Substitution energy, change in volume per atom and maximum gap near the Fermi level across point defects in crystals that contain germanium

Here 10 point defects in crystals that contain germanium appear with their substitution energy, change in volume per atom and maximum gap near the Fermi level, each computed with PBE using VASP.

```
crystal     crystal structure                      defect  substitution energy (eV)  change in volume (%)  max. gap near the Fermi level (eV)
Ge3N4                   I-43d  Sb-doped, cell of 28 atoms                       3.0                   3.8                               0.800
ZrSi2Ge3N8               Imm2  Bi-doped, cell of 28 atoms                       4.3                   5.2                               0.525
Si3Ge3N8                 P31c  Sb-doped, cell of 28 atoms                       6.1                   4.7                               1.324
Mg4SiGeO8                P3m1  Sn-doped, cell of 28 atoms                       3.8                   7.9                               1.411
SiGeO4                P-42_1m  Al-doped, cell of 24 atoms                       0.7                   1.9                               2.693
Si2GeN4                    Cc  Al-doped, cell of 28 atoms                      −1.4                   0.1                               3.324
Si3GeO8                   P-4  Ga-doped, cell of 24 atoms                       5.7                   3.0                               4.140
Si3GeSn2N8                 Pm  Bi-doped, cell of 28 atoms                       5.9                   7.4                               0.358
Si5Ge                    C2/m  As-doped, cell of 24 atoms                       0.4                  −0.3                               0.353
Ge2SnTeSe2               P3m1  In-doped, cell of 24 atoms                       0.1                  −0.9                               0.202
```

- Crystals with a larger change in volume per atom mostly have a higher substitution energy as well.
- Sn-doped Mg4SiGeO8 and Sb-doped Si3Ge3N8 go against this tendency: Sn-doped Mg4SiGeO8 has the larger change in volume per atom (7.9 % against 4.7 %), yet its substitution energy is lower (3.8 eV against 6.1 eV).
- Of all entries, Sn-doped Mg4SiGeO8 reaches the largest change in volume per atom (7.9 %), while In-doped Ge2SnTeSe2 stays at the smallest (−0.9 %).

The defects are neutral, and their energies refer to atoms exchanged with the pure elements.